Using PBEsol in Quantum ESPRESSO 7.5, the substitution energy and density of states near the Fermi level were calculated for 9 tantalum-doped crystals, and the results are tabulated below.

| crystal | crystal structure | defect | substitution energy (eV) | DOS within 0.4 eV of the Fermi level (states/eV per atom) |
|---|---|---|---|---|
| Hf2CO | R-3m | Ta-doped, cell of 28 atoms | 1.4 | 0.28 |
| NbWSi3C5 | P3m1 | Ta-doped, cell of 40 atoms | -0.1 | 0.30 |
| Zr3CN2 | P-3m1 | Ta-doped, cell of 24 atoms | 1.0 | 0.32 |
| NbC | I4/mmm | Ta-doped, −0.8% biaxial strain in the (001) plane, cell of 32 atoms | -0.1 | 0.35 |
| Zr2Ti3N5 | R-3m | Ta-doped, cell of 40 atoms | 1.4 | 0.37 |
| ZrPt3Si4 | Pm | Ta-doped, −3% biaxial strain in the (001) plane, cell of 32 atoms | 0.2 | 0.45 |
| NbSF2 | P4/mmm | Ta-doped, cell of 32 atoms | 0.0 | 0.45 |
| ZrNbO4 | P-4m2 | Ta-doped, cell of 24 atoms | 3.0 | 0.65 |
| NbCo2 | cubic Laves | Ta-doped, cell of 24 atoms | -0.2 | 1.49 |

In this table the density of states near the Fermi level and the substitution energy show no clear relation. Ta-doped NbCo2 has the highest density of states near the Fermi level (1.49 states/eV per atom), while Ta-doped Hf2CO has the lowest density of states near the Fermi level (0.28 states/eV per atom). Energies are given for neutral defects, taking the pure elements as the source and sink of atoms.